## Crystals of space group I-4m2 that contain oxygen: elastic constant C44 and Debye temperature

The elastic constant C44 and Debye temperature given here for 14 crystals of space group I-4m2 that contain oxygen came from MACE-MPA-0 calculations run in MACE 0.3.16.

| crystal | C44 (GPa) | elastic Debye temperature (K) |
|---|---|---|
| SnSbO4 | 14.8 | 312 |
| GdV2BiO8 | 33.6 | 341 |
| Na2LaNdO4 | 45.6 | 380 |
| Li2NiAuO4 | 69.0 | 456 |
| GeSnO4 | 57.3 | 476 |
| LaTaSi2O8 | 54.8 | 503 |
| Zr2SiSnO8 | 48.2 | 509 |
| ZrSiO4 | 62.0 | 569 |
| LuTaSi2O8 | 89.5 | 570 |
| YTaSi2O8 | 76.5 | 584 |
| TiNbSiGeO8 | 59.1 | 594 |
| ScTaSi2O8 | 86.8 | 641 |
| SiGeO4 | 109.2 | 738 |
| TiSiO4 | 101.4 | 741 |

Of all entries, TiSiO4 had the highest Debye temperature, at 741 K, and SnSbO4 the lowest, at 312 K. In most pairs of crystals, the one with the higher Debye temperature also had the higher elastic constant C44.

Not every pair followed it. Zr2SiSnO8 had a higher Debye temperature than Li2NiAuO4 (509 K against 456 K), but an elastic constant C44 of 48.2 GPa, which was lower than the 69.0 GPa of Li2NiAuO4. Along ScTaSi2O8 641 K, YTaSi2O8 584 K, LaTaSi2O8 503 K, one element moved down its group while the others stayed the same, and each step lowered the Debye temperature. The mean Debye temperature was 605 K for the 9 crystals that contain silicon and 393 K for the rest.